Heat capacity at 300 K, Young's modulus and Grüneisen parameter of crystals of space group P4/mmm that contain selenium, calculated values

Here are the heat capacity at 300 K, Young's modulus and Grüneisen parameter of 13 crystals of space group P4/mmm that contain selenium. None of these values is taken from experiment: each comes from my own PET-OMAD-S calculation in UPET 0.3.1.

```
crystal   isobaric heat capacity at 300 K (J/(K·mol of atoms))  Young's modulus (GPa)  Grüneisen parameter at 300 K
Sr2TeSe                                                  24.78                   56.7                           1.3
Ca2TeSe                                                  24.38                   70.3                           1.3
Sr2SeS                                                   24.42                   73.4                           1.4
K4TeSe                                                   25.45                   20.5                           1.4
Li4SeS                                                   22.18                   67.3                           1.5
Y2SeS                                                    23.75                   90.4                           1.6
Ba2SeS                                                   24.91                   56.0                           1.7
Ba2TeSe                                                  25.22                   46.0                           1.7
CaPbSe2                                                  25.05                   66.2                           1.8
Mg2SeS                                                   23.86                  114.8                           1.8
Cd3SnSe4                                                 25.22                   72.0                           2.0
La2PSe                                                   24.74                   60.5                           2.1
Sc2SeS                                                   23.61                  125.1                           2.2
```

The heat capacity at 300 K is highest for K4TeSe, with 25.45 J/(K·mol of atoms), and lowest for Li4SeS, with 22.18 J/(K·mol of atoms). In most cases, the crystal with the higher heat capacity at 300 K has the lower Young's modulus. One counterexample is Cd3SnSe4 compared with La2PSe. Its heat capacity at 300 K is higher (25.22 J/(K·mol of atoms) versus 24.74 J/(K·mol of atoms)), while its Young's modulus is higher (72.0 GPa versus 60.5 GPa). Likewise, Sr2SeS has a higher heat capacity at 300 K than Li4SeS (24.42 J/(K·mol of atoms) against 22.18 J/(K·mol of atoms)), but I find its Young's modulus to be higher: 73.4 GPa against 67.3 GPa. I average the heat capacity at 300 K separately: 23.79 J/(K·mol of atoms) for the 6 crystals that contain sulfur, and 24.98 J/(K·mol of atoms) for the rest.